# Crystals of space group P-3m1: density and mean nearest-neighbour distance

Below you'll find 14 crystals of space group P-3m1 with their density and mean nearest-neighbour distance. These are calculated values. The method was PET-OMAD-S, run in UPET. The mean atomic mass column comes straight from the formula, not from any calculation.

| crystal | density (g/cm³) | mean nearest-neighbour distance (Å) | mean atomic mass (u) |
|---|---|---|---|
| HgPb2Te3 | 8.9 | 3.122 | 166.3 |
| InAg | 9.0 | 2.877 | 111.3 |
| SrHg2As2 | 8.4 | 2.790 | 127.7 |
| Hg3SeS2 | 9.8 | 2.745 | 124.1 |
| NiAgSn2 | 8.7 | 2.621 | 101.0 |
| TaNbPb2S4 | 8.0 | 2.567 | 102.1 |
| SrZn2P2 | 4.7 | 2.550 | 56.1 |
| Al2Ru | 5.9 | 2.538 | 51.7 |
| ZnAl2Pt | 7.5 | 2.526 | 78.6 |
| SrMgCu2P2 | 4.8 | 2.512 | 50.2 |
| Pt2Si3 | 10.0 | 2.460 | 94.9 |
| Ti2TaC3 | 8.5 | 2.164 | 52.1 |
| Nb2VC3 | 7.4 | 2.155 | 45.5 |
| Ti3Mo3C2N4 | 7.1 | 2.153 | 42.6 |

Crystals with a higher mean atomic mass mostly have a higher density as well. It is a tendency, not a strict rule. Against this, SrHg2As2 has a higher mean atomic mass than Pt2Si3 (127.7 u against 94.9 u). Its density, 8.4 g/cm³, is lower than that of Pt2Si3, 10.0 g/cm³. SrHg2As2 has the heavier atoms, yet it is the less dense of the two. Its atoms take up more room. The volume per atom is 25.317 Å³ for SrHg2As2 and 15.769 Å³ for Pt2Si3. Density is mean atomic mass over volume per atom, so the larger volume decides it. Pt2Si3 has the highest density in the table, at 10.0 g/cm³. SrZn2P2 has the lowest, at 4.7 g/cm³. The mean density is 6.0 g/cm³ for the 3 crystals that contain strontium. It is 8.3 g/cm³ for all others.